Calculated density, mean nearest-neighbour distance and band gap of crystals that contain zirconium

Calculations with PBEsol in ABINIT gave the density, mean nearest-neighbour distance and band gap of 18 crystals that contain zirconium. The table shows the results.

| crystal | density (g/cm³) | mean nearest-neighbour distance (Å) | band gap (eV) |
|---|---|---|---|
| ZrHf (WC type) | 10.2 | 3.12 | 0.0 |
| LiZr (CsCl type) | 4.4 | 2.88 | 0.0 |
| ZrCu (CsCl type) | 7.7 | 2.79 | 0.0 |
| ZrHfSe4 (P-4m2) | 7.0 | 2.66 | 0.1 |
| ZrCoBi (half-Heusler) | 10.3 | 2.66 | 1.0 |
| ZrNi2Si2 (I4/mmm) | 6.5 | 2.37 | 0.0 |
| ZrAlWC (P-6m2) | 8.8 | 2.35 | 0.0 |
| SrZrSO2 (P4/mmm) | 4.6 | 2.33 | 1.9 |
| Zr2CN (P3m1) | 7.0 | 2.29 | 0.0 |
| ZrTaC2 (P-6m2) | 10.5 | 2.25 | 0.0 |
| Sr2ZrHfO6 (P4/mmm) | 6.5 | 2.22 | 3.4 |
| Zr3N4 (Fd-3m) | 5.8 | 2.12 | 0.5 |
| ScZrH4 (R-3m) | 4.4 | 2.05 | 0.0 |
| Zr3TiO8 (P-4m2) | 5.8 | 2.03 | 2.3 |
| Li2ZrTeO6 (R3) | 5.1 | 1.96 | 2.8 |
| ZrHfTi2O8 (Pm) | 3.7 | 1.88 | 3.5 |
| ZrSiO4 (Cmmm) | 4.9 | 1.85 | 1.4 |
| BaZrB2O6 (R-3) | 4.4 | 1.59 | 4.3 |

The band gap tends to fall as the mean nearest-neighbour distance rises. When the mean nearest-neighbour distance is larger, the band gap is mostly smaller. ZrCoBi and ScZrH4 break the pattern. The mean nearest-neighbour distance is 2.66 Å for ZrCoBi and 2.05 Å for ScZrH4. The band gap is 1.0 eV for ZrCoBi and 0.0 eV for ScZrH4, so that of ZrCoBi is larger. Among these crystals, 7 contain oxygen. Their mean band gap is 2.8 eV. For the rest it is 0.1 eV. Calculations of this kind cannot tell whether each crystal can be made. Some of them are known only on paper.